For 16 crystals that contain barium, the band gap and effective electron mass were calculated with PBEsol using VASP and are given below.

| crystal | structure | band gap (eV) | electron mass (mₑ) |
|---|---|---|---|
| Ba2In2O5 | Ima2 | 0.962 | 0.25 |
| Ba3SrZr2Sn2O12 | I4mm | 2.427 | 0.32 |
| BaGe2O5 | P-1 | 2.279 | 0.32 |
| BaLi2O2 | I4_1/amd | 2.758 | 0.43 |
| Ba2TeS5 | Cmm2 | 0.973 | 0.43 |
| Ba3Zr2HfO9 | Cmmm | 3.226 | 0.47 |
| Ba2SrZr3O9 | P4/mmm | 3.150 | 0.49 |
| BaHfGa2O6 | P4/mmm | 1.853 | 0.55 |
| BaSr2Ti3O9 | P4/mmm | 1.792 | 0.55 |
| Rb2BaZnF6 | P4/mmm | 3.869 | 0.56 |
| Ba2Bi2O5 | P2_1/c | 1.904 | 0.60 |
| Ba3SeS2 | P-6m2 | 2.013 | 0.60 |
| Ba3HfGeO7 | I4mm | 2.476 | 0.61 |
| Ba2NaTlI6 | P4/mmm | 2.408 | 0.62 |
| BaBr2 | Pnma | 4.103 | 0.65 |
| Ba2MgHgO4 | P4/mmm | 0.732 | 1.05 |

For these crystals, the band gap and the effective electron mass appear unrelated. In this set, Ba2MgHgO4 has the smallest band gap, 0.732 eV, and BaBr2 the largest, 4.103 eV.

The band gaps obtained with PBEsol are typically smaller than those measured.